Calculated distance to the site's neighbours and change in volume per atom are given below for 11 point defects in crystals that contain nickel. All values were obtained with PET-OMat-S using UPET.

| crystal | crystal structure | defect | mean distance to neighbours (Å) | change in volume (%) |
|---|---|---|---|---|
| NiS | rock salt | Bi-doped, cell of 28 atoms | 2.8120 | 6.59 |
| Fe3Ni2 | P4/mmm | 25% Pt | 2.6489 | 5.74 |
| AlNiCu2 | P2/m | 25% Au, +3.6% biaxial strain in the (010) plane | 2.6432 | 4.68 |
| NiPt3Si4 | Pm | 25% As | 2.6709 | 4.16 |
| YNi2 | cubic Laves | Ag-doped, cell of 24 atoms | 2.6235 | 2.48 |
| CoNiPd | P-3m1 | 25% Zn | 2.6308 | 1.63 |
| Mg3NiF8 | P2/m | 12.5% O | 2.0809 | 1.46 |
| Fe2Co3Ni3 | Pmmm | 16.7% Mn | 2.5258 | 0.93 |
| Co3Ni3Sb2 | P4mm | 16.7% Cu | 2.6333 | 0.91 |
| Co2NiSi6 | I4/mmm | Cu-doped, cell of 45 atoms | 2.3899 | 0.53 |
| Ti3Ni13 | P-6m2 | 16.7% V | 2.5146 | -0.61 |

As a rule, though not always, a larger distance to the site's neighbours comes with a larger change in volume per atom. Compare Co3Ni3Sb2 with 16.7% Cu and Ag-doped YNi2: the distance to the site's neighbours is larger for Co3Ni3Sb2 with 16.7% Cu (2.6333 Å as opposed to 2.6235 Å), yet the change in volume per atom of Co3Ni3Sb2 with 16.7% Cu is smaller, at 0.91 % against 2.48 %. Comparing Ti3Ni13 with 16.7% V with Mg3NiF8 with 12.5% O gives a further exception. Although the distance to the site's neighbours is larger for Ti3Ni13 with 16.7% V (2.5146 Å) than for Mg3NiF8 with 12.5% O (2.0809 Å), the change in volume per atom of Ti3Ni13 with 16.7% V (-0.61 %) is smaller than that of Mg3NiF8 with 12.5% O (1.46 %). The largest change in volume per atom here belongs to Bi-doped NiS (6.59 %), and the smallest to Ti3Ni13 with 16.7% V (-0.61 %). Although the distance to the site's neighbours is nearly equal for Fe3Ni2 with 25% Pt and Ag-doped YNi2 (2.6489 Å against 2.6235 Å), their change in volume per atom differs markedly: 5.74 % against 2.48 %. Splitting the table, the 4 crystals that contain cobalt give a mean change in volume per atom of 1.00 %, while the others give 3.50 %.